### Table of minimum direct gap, volume per atom and density for crystals of two elements

For 8 crystals of two elements, the minimum direct gap, volume per atom and density were calculated with OFR2, using VASP 6.6.1, and are collected in the table below. Note on the mass column: these values follow from the formulas and are not calculated results.

| crystal | minimum direct gap (eV) | mean atomic mass (u) | volume per atom (Å³) | density (g/cm³) |
|---|---|---|---|---|
| GaN (rock salt) | 2.786 | 41.87 | 9.410 | 7.4 |
| HfSe2 (Pca2_1) | 1.241 | 112.14 | 22.242 | 8.4 |
| SiTe2 (I-42d) | 1.570 | 94.43 | 32.971 | 4.8 |
| SiSe2 (I-42d) | 2.609 | 62.01 | 25.601 | 4.0 |
| CdSe (zinc blende) | 0.748 | 95.69 | 28.200 | 5.6 |
| SnO2 (rutile) | 1.043 | 50.24 | 12.180 | 6.8 |
| La2S3 (P-3m1) | 2.355 | 74.80 | 25.846 | 4.8 |
| La2O3 (P-3m1) | 3.956 | 65.16 | 15.983 | 6.8 |

The volume per atom mostly follows the mean atomic mass: crystals with a higher mean atomic mass generally show a larger volume per atom. Not every pair follows the tendency. HfSe2 has the higher mean atomic mass (112.14 u, compared with 94.43 u for SiTe2), yet its volume per atom is smaller (22.242 Å³, compared with 32.971 Å³). No crystal in the table has a volume per atom above that of SiTe2, which is 32.971 Å³, and none has one below that of GaN, which is 9.410 Å³.